### Calculated elastic constant C12, minimum optical phonon frequency and density of crystals of four elements

For 16 crystals of four elements, the elastic constant C12, minimum optical phonon frequency and density were calculated with PET-MAD-S 1.6 in UPET and are given in the table.

| crystal | C12 (GPa) | min. optical phonon at Γ (cm⁻¹) | density (g/cm³) |
|---|---|---|---|
| HfBN2Cl (I-4m2) | 156.0 | 151 | 6.19 |
| CaPdBN (P4/nmm) | 90.7 | 115 | 5.30 |
| Al4GeSb2Se (I-42m) | 42.6 | 76 | 3.94 |
| ZnSiSbP (R3m) | 65.9 | 65 | 4.38 |
| ZnCdPF (P-6m2) | 64.0 | 56 | 5.11 |
| Al3B2As2N3 (R3m) | 128.7 | 49 | 3.89 |
| Cu2HgSbS4 (I-42m) | 58.5 | 46 | 5.48 |
| MgPbAsP (R3m) | 41.5 | 43 | 5.01 |
| Si2Ge3Sn2C (R3m) | 42.7 | 42 | 5.03 |
| Mg2Pb2As3P (R3m) | 37.4 | 27 | 5.20 |
| SnPb3Te2Se2 (R3m) | 23.4 | 25 | 7.52 |
| Rb4Cd2CS2 (P4/mmm) | 12.5 | -60 | 3.95 |
| Ba2NbSbS6 (P-3m1) | 24.5 | -70 | 4.31 |
| Cs2AgAsBr6 (P4/mmm) | 19.1 | -79 | 4.66 |
| Ca2SnPCl3 (P4/mmm) | 15.0 | -83 | 2.98 |
| Cs2TiWI6 (P-3m1) | 10.3 | -199 | 5.62 |

On the whole, sorting by minimum optical phonon frequency also sorts by elastic constant C12, with some departures. Al4GeSb2Se goes against this: its minimum optical phonon frequency is higher than that of Al3B2As2N3 (76 cm⁻¹ against 49 cm⁻¹), yet its elastic constant C12 is lower (42.6 GPa against 128.7 GPa). One more exception: for Rb4Cd2CS2 the minimum optical phonon frequency is higher than for Cs2AgAsBr6, -60 cm⁻¹ compared with -79 cm⁻¹, but the elastic constant C12 is lower, 12.5 GPa compared with 19.1 GPa. Phonon frequencies below zero are listed as negative numbers but are in fact imaginary. Their presence means that this form of the structure is not stable.